The table below lists the surface energy and mean nearest-neighbour distance of 15 films with (11-20) faces that contain phosphorus, as I calculated them with PET-MAD-S 1.6 in UPET 0.3.1.

| crystal | crystal structure | film | surface energy (J/m²) | mean nearest-neighbour distance (Å) |
|---|---|---|---|---|
| Al5P3N2(11-20) | R3m | 7.2 Å | 0.54 | 2.0728 |
| InBAsP(11-20) | P3m1 | 7.4 Å | 0.37 | 2.1098 |
| CuSi2P3(11-20) | P3m1 | 5.6 Å | 0.58 | 2.2142 |
| AlGa2AsP2(11-20) | P3m1 | 3.9 Å | 0.69 | 2.3134 |
| Al2Ga3P5(11-20) | R3m | 5.8 Å | 0.98 | 2.3315 |
| Al5Sb2P3(11-20) | R3m | 8.2 Å | 0.68 | 2.4039 |
| WP(11-20) | WC type | 11.2 Å | 2.40 | 2.4153 |
| AlInAsP(11-20) | R3m | 8.1 Å | 0.66 | 2.4284 |
| GaIn2SbP2(11-20) | P3m1 | 4.3 Å | 0.42 | 2.4594 |
| Mg2PBr(11-20) | R3m | 8.5 Å | 0.41 | 2.4608 |
| Mg2PCl(11-20) | P3m1 | 5.9 Å | 0.75 | 2.4627 |
| GaInSbP(11-20) | P3m1 | 6.3 Å | 0.38 | 2.4917 |
| In5As2P3(11-20) | R3m | 4.3 Å | 0.55 | 2.5255 |
| In3Sb2P(11-20) | P3m1 | 4.5 Å | 0.40 | 2.6473 |
| In5Sb2As2P(11-20) | R3m | 8.9 Å | 0.49 | 2.6525 |

In these data the mean nearest-neighbour distance shows no clear dependence on the surface energy. In this table the largest mean nearest-neighbour distance belongs to In5Sb2As2P(11-20), with 2.6525 Å, and the smallest mean nearest-neighbour distance to Al5P3N2(11-20), with 2.0728 Å.